## Calculated density, volume per atom and formation energy for crystals of space group C2/m that contain nitrogen

Here 7 crystals of space group C2/m that contain nitrogen appear with their density, volume per atom and formation energy, each computed with SevenNet-l3i5 using SevenNet.

```
crystal    density (g/cm³)  volume per atom (Å³)  formation energy (eV/atom)
Y6ScInN8              5.88                 14.21                      −1.490
Y6ScGaN8              5.71                 13.81                      −1.486
Y6ScAlN8              5.44                 13.69                      −1.581
Zr2HfN3               9.23                 12.08                      −1.752
TaAlN2O               6.95                 12.04                      −1.441
Ta2Nb2VN5            10.56                 10.52                      −0.962
Al3InN4               5.38                  9.72                      −0.723
```

The volume per atom peaks at 14.21 Å³ for Y6ScInN8 and bottoms out at 9.72 Å³ for Al3InN4. The volume per atom and the formation energy largely move in opposite directions. Compare Y6ScInN8 with Zr2HfN3: Y6ScInN8 has the larger volume per atom (14.21 Å³ versus 12.08 Å³) but the higher formation energy (−1.490 eV/atom versus −1.752 eV/atom). Y6ScAlN8 13.69 Å³, Y6ScGaN8 13.81 Å³, Y6ScInN8 14.21 Å³: each step moves one element down its group, and each step raises the volume per atom.